The distance to the site's neighbours and change in volume per atom of 15 point defects in crystals that contain zinc in this table come from PBE calculations in GPAW.

| crystal | crystal structure | defect | mean distance to neighbours (Å) | change in volume (%) |
|---|---|---|---|---|
| K2MgZnF6 | Fm-3m | Cs-doped, cell of 30 atoms | 2.967 | 2.4 |
| Mg5ZnSe6 | Cmmm | 8.33% Br | 2.895 | 1.8 |
| ZnCd3S4 | P-43m | Br-doped, cell of 32 atoms | 2.851 | 2.9 |
| ZnCd3Te3Se | R3m | Ga-doped, cell of 32 atoms | 2.764 | 0.1 |
| MgZn3Te4 | Amm2 | 25% Sb, −0.75% biaxial strain in the (001) plane | 2.686 | 1.0 |
| Mg2Zn2TeSe3 | Fmm2 | 25% Ga | 2.671 | 2.6 |
| Zn2Cd2SeS3 | Pm | 25% In | 2.641 | 1.8 |
| ZnHg4Te5 | R3m | As-doped, cell of 30 atoms | 2.614 | -1.7 |
| Zn2Cd4Te3Se3 | Cm | 25% Al | 2.586 | -1.3 |
| Zn2TeSe | P3m1 | 5.56% Al | 2.585 | 1.2 |
| ZnTe | zinc blende | 12.5% As | 2.447 | -3.2 |
| MgZnO2 | P3m1 | La-doped, −1% biaxial strain in the (0001) plane, cell of 36 atoms | 2.268 | 2.7 |
| Zn2GeSnN4 | Pc | 12.5% C | 2.066 | 1.0 |
| Zn5CdO6 | P3m1 | Fe-doped, cell of 36 atoms | 1.972 | 0.4 |
| Ca3ZnCu2O6 | P2/m | 16.7% N | 1.764 | 9.2 |

Change in volume per atom ranges from -3.2 % for ZnTe with 12.5% As to 9.2 % for Ca3ZnCu2O6 with 16.7% N. Here the distance to the site's neighbours says little about the change in volume per atom. The 3 crystals that contain oxygen have a mean change in volume per atom of 4.1 %, the others one of 0.7 %.